### Crystals that contain tantalum and their electron mean free path at 300 K, volume per atom and electron–phonon coupling constant

This table covers 8 crystals that contain tantalum. Their electron mean free path at 300 K, volume per atom and electron–phonon coupling constant were calculated with r2SCAN using the unnamed plane-wave code. As with all calculations of this kind, the results do not show whether each crystal can be made, and some exist only on paper.

```
crystal       structure  electron mean free path at 300 K (nm)  volume per atom (Å³)  electron–phonon coupling λ
TaW2              P-3m1                                   22.4                 16.45                        0.19
ZrHf2TaN4          P3m1                                    4.6                 11.42                        0.58
ZrTa2MoSi2         Fmm2                                    4.4                 16.35                        0.36
TaZn2       cubic Laves                                    8.1                 14.53                        0.27
TaAlCoNi           P4mm                                    7.7                 12.69                        0.34
Ti2Ta2VN5         P-6m2                                    3.8                  9.94                        1.03
TaSi2            I4/mmm                                   13.7                 14.51                        0.30
HfTa2NbN4          Pmm2                                    5.3                 11.05                        0.34
```

Ti2Ta2VN5 shows the largest electron–phonon coupling constant in the table (1.03), while TaW2 shows the smallest (0.19). A larger electron–phonon coupling constant goes, on the whole, with a shorter electron mean free path at 300 K. ZrHf2TaN4 runs against this tendency: its electron–phonon coupling constant of 0.58 is larger than that of ZrTa2MoSi2 (0.36), yet its electron mean free path at 300 K, 4.6 nm, is longer than the 4.4 nm of ZrTa2MoSi2.